We calculated the densities of states near the Fermi level of 12 crystals that contain tellurium with LDA, using GPAW. The results are shown in the table below. The crystal structures used here were relaxed beforehand with a different method, r2SCAN+D3(BJ). The mean atomic mass in the table comes from the formula of each crystal, not from the calculations.

```
crystal,mean atomic mass (u),DOS within 0.2 eV of the Fermi level (states/eV per atom)
NbRhTe2Se2 (Pm),101.5,0.20
NbTeS (P-6m2),84.2,1.13
VPtTe4 (P2/m),126.1,0.67
HfSnTe2S2 (P2/m),102.8,0.20
ZrSnTe4 (P-3m1),120.1,0.36
HfPtTe4 (P2/m),147.3,0.43
ZrTeS2 (Pm),70.7,0.10
ZrHfTeSe3 (P3m1),105.7,0.20
YNbTe2Se2 (P-6m2),99.2,0.98
ReTeS (R3m),115.3,0.77
NbPtTe4 (P2/m),133.1,0.66
TaPtTe4 (P2/m),147.7,0.61
```

It is natural to ask whether the density of states near the Fermi level and the mean atomic mass are linked. For the crystals in this table, there is no clear sign that they are. It helps to compare groups. Among the 3 crystals that contain zirconium, the density of states near the Fermi level averages 0.22 states/eV per atom, whereas the remaining crystals average 0.63 states/eV per atom. A simple series shows a clear trend. In VPtTe4 0.67 states/eV per atom, NbPtTe4 0.66 states/eV per atom, TaPtTe4 0.61 states/eV per atom, one element is replaced by the next one down its group, and each replacement lowers the density of states near the Fermi level. The density of states near the Fermi level spans a range from 0.10 states/eV per atom for ZrTeS2 up to 1.13 states/eV per atom for NbTeS. These are the lowest and highest values in the table.